Results for sheets that contain sulfur: minimum direct gap, electron affinity and ionisation energy

Below are 6 sheets that contain sulfur. For each, the minimum direct gap, electron affinity and ionisation energy were calculated. The calculations used vdW-DF-cx in SIESTA 5.4.2. The structures used here come from an earlier relaxation with r2SCAN+D3(BJ).

| crystal | form | minimum direct gap (eV) | electron affinity (eV) | ionisation energy (eV) |
|---|---|---|---|---|
| In6Se5S | single layer | 1.8 | 4.378 | 6.07 |
| ZrHf2Se2S4 | single layer | 1.0 | 5.117 | 6.01 |
| Hf2Se3S | single layer | 0.7 | 5.141 | 5.88 |
| Hf4Se3S5 | single layer | 0.9 | 5.186 | 6.09 |
| Zr3Hf2S10 | 2 layers | 1.1 | 5.273 | 6.35 |
| HfSn2SeS5 | single layer | 1.3 | 5.700 | 6.44 |

For HfSn2SeS5, the ionisation energy is 6.44 eV. No other crystal here reaches that. At the other end stands Hf2Se3S, with 5.88 eV. Crystals with a higher ionisation energy mostly have a larger electron affinity as well. In6Se5S and Hf2Se3S break the tendency. With 6.07 eV, the ionisation energy of In6Se5S is higher than the 5.88 eV of Hf2Se3S. Its electron affinity, 4.378 eV, is smaller than the 5.141 eV of Hf2Se3S.